Calculations with PBE in GPAW 26.7.0 gave maximum gap near the Fermi level, maximum shift of a host atom and defect formation energy for 12 hydrogen interstitials. The table collects the results.

```
crystal    crystal structure                            defect  max. gap near the Fermi level (eV)  max. shift of a host atom (Å)  defect formation energy (eV)
La2TiBiO6                 R3  H interstitial, cell of 31 atoms                               1.327                            0.5                        -0.159
CaCuF4                I4/mcm  H interstitial, cell of 25 atoms                               2.501                            1.0                        -0.010
MnGa2Se4               I-42m  H interstitial, cell of 29 atoms                               0.594                            0.2                         0.677
BaAg2Se2              I4/mmm  H interstitial, cell of 26 atoms                               0.506                            0.3                         1.405
SiGe                    C2/m  H interstitial, cell of 37 atoms                               0.211                            0.4                         1.417
Si5Ge                   P2/m  H interstitial, cell of 25 atoms                               0.380                            0.4                         1.425
Si11Ge                    C2  H interstitial, cell of 37 atoms                               0.443                            0.5                         1.498
Si                   diamond  H interstitial, cell of 33 atoms                               0.356                            0.4                         1.522
InP              zinc blende  H interstitial, cell of 33 atoms                               0.486                            0.5                         1.667
BaSr3F8                Pm-3m  H interstitial, cell of 25 atoms                               3.518                            0.0                         2.421
Li2BrCl               P4/mmm  H interstitial, cell of 33 atoms                               2.129                            0.4                         2.575
SiC                   P6_3mc  H interstitial, cell of 49 atoms                               1.620                            0.1                         2.996
```

The maximum gap near the Fermi level ranges from 0.211 eV for the H interstitial in SiGe to 3.518 eV for the H interstitial in BaSr3F8. In this table the maximum gap near the Fermi level and the maximum shift of a host atom show no clear relation. All defects here carry no charge. Atoms are exchanged with the pure elements in the energy reference.